**Calculated formation energy and band gap for crystals of space group P2**

Listed here are 12 crystals of space group P2 with their formation energy and band gap, as calculated with PBE in CP2K. The column of mean atomic mass needs no calculation, since the formula fixes it.

| crystal | formation energy (eV/atom) | mean atomic mass (u) | band gap (eV) |
|---|---|---|---|
| LaYTa2O8 | −3.2831 | 59.8 | 4.047 |
| Lu2TaNbO8 | −3.2031 | 62.6 | 3.518 |
| YScTaNbO8 | −3.1886 | 44.6 | 3.621 |
| Ta4Sb3AsO16 | −2.1668 | 59.2 | 2.968 |
| Ta4SbAs3O16 | −2.1255 | 55.3 | 2.783 |
| AlCuMo2O8 | −1.9018 | 34.2 | 0.551 |
| ZrHfMoSi6 | −0.4910 | 59.4 | 0.000 |
| HfTi3Si6Ge2 | −0.4872 | 53.0 | 0.000 |
| HfVMoSi6 | −0.4596 | 54.9 | 0.000 |
| AlCuMo2S8 | −0.4501 | 44.9 | 0.000 |
| AlCuMo2Se8 | −0.2727 | 76.2 | 0.000 |
| NiCu3Ir4 | 0.1228 | 127.3 | 0.000 |

- A higher formation energy mostly goes with a smaller band gap in this table.
- YScTaNbO8 has a higher formation energy than Lu2TaNbO8 (−3.1886 eV/atom against −3.2031 eV/atom), yet its band gap is larger: 3.621 eV against 3.518 eV.
- The 6 crystals that contain oxygen have a mean formation energy of −2.6448 eV/atom. The others average −0.3396 eV/atom.